We calculated the maximum gap near the Fermi level and maximum atomic spin moment of 6 point defects in crystals that contain silicon with PBEsol. The runs were done in GPAW 26.7.0. The table below collects the results.

| crystal | crystal structure | defect | max. gap near the Fermi level (eV) | max. spin moment of an atom (μB) |
|---|---|---|---|---|
| Si5GeN8 | Pm | N vacancy (site 1 of 8), cell of 27 atoms | 1.54 | 0.20 |
| ZrHfSi2O8 | I-4m2 | Bi-doped, cell of 36 atoms | 2.69 | 0.19 |
| Si2GeN4 | Pm | Sb-doped, cell of 28 atoms | 1.78 | 0.16 |
| Si3Ge3N8 | P-6 | 6.25% C | 1.66 | 0.23 |
| HfSiO4 | F-43m | Al-doped, cell of 24 atoms | 4.79 | 0.08 |
| SiGeO4 | C222_1 | Sb-doped, cell of 24 atoms | 2.21 | 0.18 |

Among these crystals, the maximum atomic spin moment is largest for Si3Ge3N8 with 6.25% C (0.23 μB). It is smallest for Al-doped HfSiO4 (0.08 μB). Crystals with a larger maximum atomic spin moment tend to have a smaller maximum gap near the Fermi level. The trend is not strict. Bi-doped ZrHfSi2O8 and Sb-doped Si2GeN4 form an exception. Bi-doped ZrHfSi2O8 leads in maximum atomic spin moment, with 0.19 μB against 0.16 μB. Its maximum gap near the Fermi level is larger nonetheless, with 2.69 eV against 1.78 eV.